### Calculated values for crystals of space group I4/mmm that contain carbon: mean nearest-neighbour distance and formation energy

Each of the 7 crystals of space group I4/mmm that contain carbon in the table has been treated with rev-vdW-DF2 in VASP 6.6.1, and the mean nearest-neighbour distance and formation energy given there are the results of these calculations.

<table>
<tr><th>crystal</th><th>mean nearest-neighbour distance (Å)</th><th>formation energy (eV/atom)</th></tr>
<tr><td>Zr2Te2C</td><td>2.55</td><td>-0.538</td></tr>
<tr><td>Ti2Te2C</td><td>2.38</td><td>-0.482</td></tr>
<tr><td>HfTa3C4</td><td>2.25</td><td>-0.800</td></tr>
<tr><td>Ge2C</td><td>2.41</td><td>1.308</td></tr>
<tr><td>Nb3CN2</td><td>2.18</td><td>-1.023</td></tr>
<tr><td>CaC2</td><td>1.69</td><td>-0.114</td></tr>
<tr><td>Hf2Te2C</td><td>2.52</td><td>-0.514</td></tr>
</table>

In this set, knowing the formation energy of a crystal says little about its mean nearest-neighbour distance. The formation energy ranges from -1.023 eV/atom for Nb3CN2 to 1.308 eV/atom for Ge2C.